Crystals with the antifluorite structure: band gaps

We calculated band gaps for 8 crystals with the antifluorite structure with HSE06, using VASP, and put the results in the table below. The geometries come from an earlier relaxation with r2SCAN. Just to be clear, the mean atomic mass comes from the formula, not from the calculations.

| crystal | mean atomic mass (u) | band gap (eV) |
|---|---|---|
| Mg2C | 20 | 1.41 |
| Mg2Si | 26 | 0.58 |
| Ca2Si | 36 | 1.03 |
| Ca2Ge | 51 | 1.04 |
| Mg2Sn | 56 | 0.16 |
| Sr2Si | 68 | 0.78 |
| Cd2Si | 84 | 0.00 |
| Ba2Si | 101 | 0.39 |

Crystals with a higher mean atomic mass mostly have a smaller band gap. One exception is Ca2Ge against Mg2Si: Ca2Ge has the higher mean atomic mass (51 u versus 26 u), but its band gap is larger, 1.04 eV versus 0.58 eV. Here band gap neither rises nor falls all the way as one element moves down its group: Mg2Si 0.58 eV, Ca2Si 1.03 eV, Sr2Si 0.78 eV, Ba2Si 0.39 eV. The range of band gap runs from 0.00 eV for Cd2Si up to 1.41 eV for Mg2C.